**Results for crystals that contain mercury: minimum direct gap, formation energy and volume per atom**

Calculations with PBEsol in VASP gave the minimum direct gap, formation energy and volume per atom listed here for 11 crystals that contain mercury.

```
crystal,structure,minimum direct gap (eV),formation energy (eV/atom),volume per atom (Å³)
Ta2Hg2O7,Fd-3m,1.004,-2.017,13.1
KHgF3,cubic perovskite,2.960,-1.928,18.5
Zn2Hg2SeS3,R3m,0.161,-0.432,23.1
HgSO4,F-43m,1.945,-0.949,24.8
ZnHg2PbS4,R3m,0.488,-0.318,25.6
GaInHgSe4,Aem2,0.287,-0.443,26.5
Hg3PbS4,R3m,0.267,-0.192,27.5
Zn2CdHgTe4,I-4,0.488,-0.327,31.0
Zn3Cd2HgTe6,P3m1,0.336,-0.321,31.1
Zn2CdHgTe4,P3m1,0.266,-0.304,31.1
Cs4HgP2,R-3m,1.139,-0.381,43.1
```

Hg3PbS4 had the highest formation energy, -0.192 eV/atom, and Ta2Hg2O7 the lowest, -2.017 eV/atom. A higher formation energy tended to go with a larger volume per atom. A counterexample was Hg3PbS4 compared with Cs4HgP2. Its formation energy of -0.192 eV/atom exceeded the -0.381 eV/atom of Cs4HgP2, but its volume per atom of 27.5 Å³ was smaller than the 43.1 Å³ of Cs4HgP2.